Results for crystals of space group P-6: effective hole mass and band gap

The following table holds effective hole mass and band gap of 10 crystals of space group P-6, as computed with PBE in CP2K. The column of mean atomic mass comes from the chemical formula alone.

```
crystal     hole mass (mₑ)  mean atomic mass (u)  band gap (eV)
Hf3Si3N8               3.1                  52.3          2.170
Zr3Si3N8               3.7                  33.6          2.016
Ti3Si3N8               1.8                  24.3          1.881
LiY3TeSeS3             0.8                  64.0          1.493
Hf3Ge3N8               1.3                  61.8          1.447
Hf3Sn3N8               1.3                  71.7          1.026
Zr3Sn3N8               1.2                  53.0          0.974
Ba2MgTe3               0.9                 113.6          0.947
SrHgPbSe3              0.6                 122.1          0.643
Sc3V3N8                1.3                  28.6          0.591
```

Hf3Si3N8 has the largest band gap in the table, at 2.170 eV, and Sc3V3N8 the smallest, at 0.591 eV. We see a general tendency for a larger band gap to go with a larger effective hole mass. Not every pair follows the pattern. For LiY3TeSeS3 and Sc3V3N8, the band gaps are 1.493 eV and 0.591 eV, so LiY3TeSeS3 has the larger band gap, yet the effective hole masses are 0.8 mₑ and 1.3 mₑ, and the effective hole mass of LiY3TeSeS3 is the smaller one. Measured band gaps are usually larger than those calculated with PBE.